We calculated the band gaps of 6 crystals of space group P6_3/mmc with PBE+D3, using Quantum ESPRESSO, and collected the results in the table. The structures used here come from an earlier relaxation with PBEsol, a different method. You can get the mean atomic mass from the formula alone, without any calculation of the crystal.

| crystal | band gap (eV) | mean atomic mass (u) |
|---|---|---|
| SiO2 | 5.4 | 20 |
| BaCO3 | 4.0 | 39 |
| AlAuO2 | 0.7 | 64 |
| Na2MgSn | 0.0 | 47 |
| Sn | 0.0 | 119 |
| SrLiSn | 0.0 | 71 |

Compare the mean atomic mass and band gap columns: a higher mean atomic mass tends to go with a smaller band gap. An exception is AlAuO2: its mean atomic mass is higher than that of Na2MgSn (64 u against 47 u), yet its band gap is larger (0.7 eV against 0.0 eV). Take the 3 crystals that contain oxygen. Their mean band gap is 3.4 eV, against 0.0 eV for the others.